Listed below are 6 films with (010) faces with their mean nearest-neighbour distance, work function and density of states near the Fermi level, all calculated with PBE using the unnamed plane-wave code.

| crystal | crystal structure | film | mean nearest-neighbour distance (Å) | work function (eV) | DOS within 0.2 eV of the Fermi level (states/eV per atom) |
|---|---|---|---|---|---|
| ZrTiSi2(010) | Pmn2_1 | 20.3 Å | 2.5308 | 2.6 | 0.49 |
| Nb3WSi8(010) | Immm | 12.2 Å | 2.5798 | 4.3 | 0.41 |
| CrSb2(010) | Pnnm | 6.9 Å | 2.7608 | 4.7 | 0.60 |
| PdBi2(010) | C2/m | 8.7 Å | 2.7942 | 4.2 | 0.54 |
| AuPtSn8(010) | – | 12 Å, Sn at the surface | 2.8158 | 4.0 | 0.46 |
| CaSb2(010) | P2_1/m | 4.3 Å | 2.9641 | 4.1 | 0.93 |

Within this table, the density of states near the Fermi level cannot be read from the work function. Of all entries, CrSb2(010) has the largest work function (4.7 eV) and ZrTiSi2(010) the smallest work function (2.6 eV).